For 9 crystals of two elements, we calculated the volume per atom and net spin moment per atom with PBE+D3(BJ), using the unnamed code, and collect the results in the following table. The mean atomic mass is given for reference. It depends only on the formula and was not computed.

| crystal | structure | volume per atom (Å³) | net moment per atom (μB) | mean atomic mass (u) |
|---|---|---|---|---|
| CrF2 | P2_1/c | 13.24 | 1.333 | 30 |
| MnS | P4/nmm | 16.10 | 0.621 | 43 |
| VS2 | Pa-3 | 16.25 | 0.999 | 38 |
| FeSe2 | P6_3/mmc | 18.21 | 0.614 | 71 |
| CuCl2 | CdI2 type | 19.70 | 0.333 | 45 |
| NiCl2 | R-3m | 19.71 | 0.667 | 43 |
| CuCl2 | C2/m | 21.73 | 0.333 | 45 |
| VTe2 | CdI2 type | 23.48 | 0.248 | 102 |
| CrI3 | P3_112 | 32.92 | 0.750 | 108 |

Looking down the table, one sees that the mean atomic mass mostly follows the volume per atom: crystals with a larger volume per atom usually have a higher mean atomic mass. The trend does not hold for NiCl2 and FeSe2. Although NiCl2 has the larger volume per atom of the two (19.71 Å³ against 18.21 Å³), its mean atomic mass is lower than that of FeSe2 (43 u against 71 u). Among the crystals in the table, CrI3 has the largest volume per atom (32.92 Å³) and CrF2 has the smallest volume per atom (13.24 Å³).